### Shear modulus and volume per atom for a set of crystals that contain silicon

For 7 crystals that contain silicon, we calculated the shear modulus and volume per atom using optB88-vdW as implemented in CP2K, and the results are collected here.

```
crystal           shear modulus (GPa)  volume per atom (Å³)
SiC (R-3m)                        168                  11.1
SiGe (R-3m)                        55                  22.1
SiSnC2 (P-4m2)                    127                  13.3
SiGe (P3m1)                        56                  22.1
ZrSiS (P4/nmm)                     89                  17.2
SiGe (NiAs type)                   24                  19.3
CoSi2 (fluorite)                   59                  12.9
```

In this set, the shear modulus spans 24 GPa (SiGe (NiAs type)) to 168 GPa (SiC). The shear modulus and the volume per atom broadly move in opposite directions: where the shear modulus is higher, the volume per atom is mostly smaller. SiGe (P3m1) and SiGe (NiAs type) go against this trend: SiGe (P3m1) has the higher shear modulus of the two (56 GPa against 24 GPa), yet its volume per atom is larger (22.1 Å³ against 19.3 Å³). The mean shear modulus comes to 45 GPa across the 3 crystals that contain germanium, and to 111 GPa across the others.